# Table of change in volume per atom and distance to the site's neighbours for point defects in crystals that contain selenium

Listed here are 7 point defects in crystals that contain selenium with their change in volume per atom and distance to the site's neighbours, calculated at the PET-OMat-S+D3(BJ) level using UPET 0.3.1.

```
crystal   crystal structure                                                               defect  change in volume (%)  mean distance to neighbours (Å)
InSe                    R3m                                           Si-doped, cell of 28 atoms                 −1.16                             2.42
W2TeSe3                P3m1                                                             8.33% As                 −0.30                             2.57
ZnSe               wurtzite                                           In-doped, cell of 36 atoms                  1.69                             2.61
Ga4TeSe3               P3m1                                                             16.7% Cl                 −1.72                             2.71
WMoSe2S2               P3m1  I-doped, +1.5% biaxial strain in the (0001) plane, cell of 24 atoms                  1.74                             2.74
Se                   P3_121                                                             11.1% Br                  2.90                             2.86
W4Se7S                   Pm                                                             14.3% Bi                  3.87                             2.88
```

As a tendency, the change in volume per atom and the distance to the site's neighbours rise together: the crystals whose change in volume per atom is larger are mostly those whose distance to the site's neighbours is larger. Compared with Ga4TeSe3 with 16.7% Cl, W2TeSe3 with 8.33% As has a larger change in volume per atom, −0.30 % against −1.72 %. Its distance to the site's neighbours, however, is smaller: 2.57 Å for W2TeSe3 with 8.33% As and 2.71 Å for Ga4TeSe3 with 16.7% Cl. Among these crystals, the change in volume per atom reaches its maximum of 3.87 % for W4Se7S with 14.3% Bi and its minimum of −1.72 % for Ga4TeSe3 with 16.7% Cl.